**Summary of electron affinity, minimum direct gap and ionisation energy for sheets that contain lead**

Calculated values of electron affinity, minimum direct gap and ionisation energy are given below for 9 sheets that contain lead. All were obtained with r2SCAN in VASP. The crystal structures had been relaxed beforehand with rev-vdW-DF2.

| crystal | form | electron affinity (eV) | minimum direct gap (eV) | ionisation energy (eV) |
|---|---|---|---|---|
| PbCl2 | turned 180°, Cl over Cl | 4.17 | 3.858 | 7.653 |
| PbSeO3 | 2 layers | 2.43 | 3.702 | 6.099 |
| PbBr2 | parallel, Br over Br | 4.10 | 3.345 | 7.257 |
| Pb3SO6 | single layer | 3.07 | 3.254 | 6.226 |
| PbO | 2 layers | 2.09 | 2.645 | 4.471 |
| SnPbO2 | 4 layers | 3.88 | 1.962 | 4.944 |
| PbSe | 3 layers | 3.26 | 1.338 | 4.593 |
| PbBi2Te4 | 2 layers | 4.34 | 0.825 | 5.163 |
| PbSb2Te4 | 2 layers | 4.28 | 0.532 | 4.816 |

On the whole, the ionisation energy is higher where the minimum direct gap is larger, although the tendency is not strict. One departure from this is found for PbO compared with PbBi2Te4. The minimum direct gap is larger for PbO (2.645 eV against 0.825 eV), but the ionisation energy is lower (4.471 eV against 5.163 eV). At the ends of the range of the minimum direct gap stand PbCl2 (3.858 eV) and PbSb2Te4 (0.532 eV).